The table lists maximum zone-centre phonon frequency without LO shift, minimum optical phonon frequency and formation energy for 11 crystals that contain lead, calculated with MACE-MPA-0 in MACE.

```
crystal             max. phonon at Γ, no LO shift (cm⁻¹)  min. optical phonon at Γ (cm⁻¹)  formation energy (eV/atom)
NbSnPb2S6 (P4/mmm)                                 374.0                             -160                      -0.321
ZnPb6Te7 (R-3m)                                    138.7                              -38                      -0.380
Pb6TeSe4S (P-6m2)                                  189.5                              -41                      -0.431
MgPb4Se4S (I4mm)                                   249.7                             -104                      -0.662
RuSnPb2O6 (P4/mmm)                                 703.8                              -88                      -1.263
MgCd2PbO4 (Amm2)                                   471.2                              -28                      -1.456
CaRu2PbO6 (I-42m)                                  581.6                             -129                      -1.482
HfRuPb2O6 (I4mm)                                   752.4                             -107                      -1.912
SrNb2Pb3O9 (P-3m1)                                 810.5                             -138                      -2.193
ZrNb2Pb3O9 (Cmm2)                                  570.9                               14                      -2.238
CaTa2PbO6 (I-42m)                                  629.5                              -80                      -2.578
```

The formation energy spans -2.578 eV/atom (CaTa2PbO6) to -0.321 eV/atom (NbSnPb2S6). Where the maximum zone-centre phonon frequency without LO shift is higher, the formation energy is lower in most cases. Not every pair follows this. For RuSnPb2O6 the maximum zone-centre phonon frequency without LO shift is 703.8 cm⁻¹, for ZrNb2Pb3O9 it is 570.9 cm⁻¹, yet the formation energy of RuSnPb2O6, at -1.263 eV/atom, is higher than the -2.238 eV/atom of ZrNb2Pb3O9.

Any frequency listed below zero is imaginary, which means this form of the structure is not stable.